Effective hole mass, mean nearest-neighbour distance and formation energy in crystals of space group C2/c

For 15 crystals of space group C2/c, the table gives the effective hole mass, mean nearest-neighbour distance and formation energy as calculated with r2SCAN in VASP.

| crystal | hole mass (mₑ) | mean nearest-neighbour distance (Å) | formation energy (eV/atom) |
|---|---|---|---|
| SrCa2Te3 | 0.36 | 3.2079 | −1.952 |
| YSc2N3 | 0.36 | 2.2703 | −2.097 |
| LaNbS4 | 0.50 | 2.4569 | −1.625 |
| Sc3GaN4 | 0.50 | 2.1916 | −1.667 |
| Sc3InN4 | 0.60 | 2.2321 | −1.624 |
| Mg3Al2N4 | 0.81 | 1.9696 | −1.200 |
| NaSbO2 | 0.94 | 2.0575 | −1.676 |
| AgSbS2 | 1.12 | 2.4553 | −0.271 |
| NaZnBO3 | 1.39 | 1.6815 | −2.125 |
| LuScTi2O7 | 1.44 | 1.8876 | −3.608 |
| InCuW2O8 | 1.97 | 1.8982 | −2.012 |
| CsGaS2 | 2.17 | 2.6375 | −1.257 |
| LuYSi2O7 | 2.56 | 1.7369 | −3.537 |
| CaGe2O5 | 2.66 | 1.8416 | −2.318 |
| SiO2 | 3.08 | 1.6074 | −3.055 |

Crystals with a higher formation energy mostly have a larger mean nearest-neighbour distance as well. Mg3Al2N4 and SrCa2Te3 break the tendency. The formation energy is higher for Mg3Al2N4 (−1.200 eV/atom, against −1.952 eV/atom), while the mean nearest-neighbour distance is smaller for Mg3Al2N4 (1.9696 Å, against 3.2079 Å). The trend fails for NaSbO2 and YSc2N3 too. Here NaSbO2 carries the higher formation energy (−1.676 eV/atom against −2.097 eV/atom), while the mean nearest-neighbour distance of NaSbO2, 2.0575 Å, is smaller than the 2.2703 Å of YSc2N3. AgSbS2 has the highest formation energy in the table, −0.271 eV/atom, and LuScTi2O7 has the lowest formation energy, −3.608 eV/atom. On average, the formation energy is −1.051 eV/atom for the 3 crystals that contain sulfur and −2.239 eV/atom for the others.